The table gives calculated density of states near the Fermi level and mean nearest-neighbour distance for 13 crystals of four elements. The calculations were done in SIESTA at the LDA level. Only the mean atomic mass is not a calculated result here. It follows from the formula alone.

| crystal | DOS within 0.2 eV of the Fermi level (states/eV per atom) | mean atomic mass (u) | mean nearest-neighbour distance (Å) |
|---|---|---|---|
| BaAl2SnO6 (P4/mmm) | 0.2 | 40.60 | 1.9975 |
| ZnSbAsO (P4/nmm) | 0.1 | 69.52 | 2.4044 |
| Ba2ZrMoO6 (Fm-3m) | 0.4 | 55.78 | 2.1716 |
| GaB2AsN2 (P3m1) | 0.0 | 32.38 | 1.7656 |
| Nb2Cr2CN (P4mm) | 0.4 | 52.64 | 2.0308 |
| Nb2VCN2 (P-6m2) | 0.4 | 46.13 | 2.1421 |
| TiReTe2S2 (P-6m2) | 0.8 | 92.23 | 2.5707 |
| Sr2ZrNbO6 (I4/m) | 0.2 | 45.54 | 2.1290 |
| Si4GeSnC4 (Imm2) | 0.1 | 35.17 | 1.9735 |
| BaSrPb2O6 (P4mm) | 0.3 | 73.53 | 2.2339 |
| ZrGeSnC (P3m1) | 0.6 | 73.64 | 2.3359 |
| ZnAu2Sn2Pb (R3m) | 0.4 | 150.66 | 2.7458 |
| MnGaSe2Cl (P2/m) | 0.3 | 63.61 | 2.5077 |

In general, the mean atomic mass and the mean nearest-neighbour distance go up together, although not in every case. One case that goes against this is BaSrPb2O6 compared with MnGaSe2Cl. With a mean atomic mass of 73.53 u against 63.61 u, BaSrPb2O6 has the higher mean atomic mass, but its mean nearest-neighbour distance of 2.2339 Å is smaller than the 2.5077 Å of MnGaSe2Cl.